Calculated longitudinal speed of sound, bulk modulus, density and volume per atom across crystals of space group C2/m

For 18 crystals of space group C2/m, we calculate the longitudinal speed of sound, bulk modulus, density and volume per atom with SevenNet-0, running the calculations in SevenNet 0.13.0, and collect the results in the table below.

| crystal | longitudinal speed of sound (km/s) | bulk modulus (GPa) | density (g/cm³) | volume per atom (Å³) |
|---|---|---|---|---|
| HfTa2V4N7 | 6.041 | 273 | 10.0 | 10.0 |
| Cr5W2 | 4.709 | 220 | 11.4 | 13.1 |
| YSc2Al2N5 | 8.732 | 207 | 4.5 | 11.2 |
| MoP2 | 6.268 | 174 | 6.0 | 14.7 |
| YSc2InN4 | 7.062 | 169 | 5.7 | 12.7 |
| GeO2 | 6.913 | 164 | 5.6 | 10.3 |
| Sr2ZrHfO6 | 6.475 | 156 | 6.3 | 14.1 |
| Sr2ZrNbO6 | 6.451 | 150 | 5.4 | 14.0 |
| ScFeAu2O4 | 4.549 | 133 | 8.5 | 13.6 |
| ScInO3 | 5.753 | 133 | 5.3 | 13.1 |
| Cd4SiSnO8 | 5.336 | 129 | 6.4 | 13.5 |
| LuGaAg2O4 | 4.663 | 122 | 7.7 | 14.2 |
| Sr4IrRuO8 | 5.147 | 117 | 6.4 | 14.2 |
| GaWS4 | 4.419 | 65 | 5.2 | 20.2 |
| CaCu2Sn2 | 3.525 | 58 | 6.2 | 21.6 |
| BaSrO4 | 4.000 | 49 | 4.0 | 20.0 |
| Sn6Te5Se | 3.275 | 39 | 6.2 | 32.0 |
| Cs2AgAuO2 | 2.060 | 16 | 5.2 | 31.8 |

Between Cs2AgAuO2, at 2.060 km/s, and YSc2Al2N5, at 8.732 km/s, lie the longitudinal speeds of sound of all the other crystals. Crystals with a higher longitudinal speed of sound mostly have a higher bulk modulus as well. Compare Sr2ZrNbO6 with Cr5W2. The longitudinal speed of sound is higher for Sr2ZrNbO6, 6.451 km/s against 4.709 km/s, and still the bulk modulus of Sr2ZrNbO6 is lower: 150 GPa against 220 GPa. The 3 crystals that contain nitrogen have a mean longitudinal speed of sound of 7.278 km/s, while the others average 4.903 km/s.